## Calculated electronic permittivity, estimated Vickers hardness and formation energy for crystals that contain silicon

Using VASP 6.6.1 at the PBEsol level, we computed the electronic permittivity, estimated Vickers hardness and formation energy of 14 crystals that contain silicon. The table collects these results.

| crystal | electronic relative permittivity | estimated Vickers hardness (GPa) | formation energy (eV/atom) |
|---|---|---|---|
| SiSn2C3 (Cmc2_1) | 8.9 | 17.21 | 0.43 |
| Si2SnC3 (P6_3mc) | 8.0 | 20.19 | 0.22 |
| Si2SnC3 (Cmc2_1) | 8.2 | 21.84 | 0.09 |
| Si3GeC4 (P-43m) | 7.4 | 26.63 | -0.11 |
| SiC (P6_3mc) | 7.2 | 28.16 | -0.27 |
| Si3GeSn2N8 (R3m) | 6.6 | 22.86 | -0.50 |
| Si3Ge2SnN8 (C2) | 5.4 | 15.32 | -0.56 |
| Al2InSi3C3N3 (P31m) | 6.3 | 19.37 | -0.63 |
| Si3Ge3N8 (C2) | 5.2 | 18.43 | -0.67 |
| Si2SnN4 (P2_1/m) | 4.9 | 10.02 | -0.70 |
| Si5CN8 (F-43m) | 5.6 | 33.07 | -0.73 |
| Si5SnN8 (I-4) | 5.1 | 17.36 | -0.89 |
| Si5SnN8 (F-43m) | 5.7 | 27.99 | -0.91 |
| Si3N4 (I-43d) | 4.7 | 22.09 | -1.18 |

The estimated Vickers hardness is highest for Si5CN8, at 33.07 GPa, and lowest for Si2SnN4, at 10.02 GPa. Sorting the crystals by electronic permittivity does not bring any order into the estimated Vickers hardness. The 8 crystals that contain tin have a mean estimated Vickers hardness of 19.10 GPa, the others one of 24.62 GPa. Keep in mind that these calculations say nothing about whether every one of these crystals can actually be made. Some are known only from calculations.